### Exercise: comparing Debye temperature, elastic constant C11 and estimated Vickers hardness across crystals that contain aluminium

Here are 8 crystals that contain aluminium together with their Debye temperature, elastic constant C11 and estimated Vickers hardness. These values are calculated, not measured: the method is MACE-MPA-0+D3(BJ), and the program is MACE.

```json
[
  {"crystal": "AlSb", "structure": "zinc blende", "elastic Debye temperature (K)": 265, "C11 (GPa)": 83.91, "estimated Vickers hardness (GPa)": 3.8},
  {"crystal": "Al4InSb4P", "structure": "I-4", "elastic Debye temperature (K)": 263, "C11 (GPa)": 87.94, "estimated Vickers hardness (GPa)": 3.8},
  {"crystal": "AlGaInAs3", "structure": "P3m1", "elastic Debye temperature (K)": 271, "C11 (GPa)": 116.68, "estimated Vickers hardness (GPa)": 4.1},
  {"crystal": "AlGa4As5", "structure": "I-4m2", "elastic Debye temperature (K)": 318, "C11 (GPa)": 134.42, "estimated Vickers hardness (GPa)": 5.5},
  {"crystal": "Al5InP6", "structure": "P3m1", "elastic Debye temperature (K)": 446, "C11 (GPa)": 148.36, "estimated Vickers hardness (GPa)": 5.9},
  {"crystal": "AlGa2AsP2", "structure": "P3m1", "elastic Debye temperature (K)": 386, "C11 (GPa)": 154.03, "estimated Vickers hardness (GPa)": 6.2},
  {"crystal": "AlP", "structure": "zinc blende", "elastic Debye temperature (K)": 524, "C11 (GPa)": 135.37, "estimated Vickers hardness (GPa)": 6.6},
  {"crystal": "Al2GaInN4", "structure": "P-4m2", "elastic Debye temperature (K)": 610, "C11 (GPa)": 336.74, "estimated Vickers hardness (GPa)": 13.7}
]
```

Reading down the elastic constant C11 column, Al2GaInN4 has the highest value at 336.74 GPa, and AlSb has the lowest at 83.91 GPa. Comparing the columns, crystals with a higher elastic constant C11 mostly have a higher estimated Vickers hardness as well. An exception appears with Al5InP6 and AlP. Although Al5InP6 has the higher elastic constant C11 (148.36 GPa against 135.37 GPa), its estimated Vickers hardness of 5.9 GPa is lower than the 6.6 GPa of AlP. Splitting the table helps here. The 4 crystals that contain gallium average 185.47 GPa in elastic constant C11, while the rest average 113.90 GPa.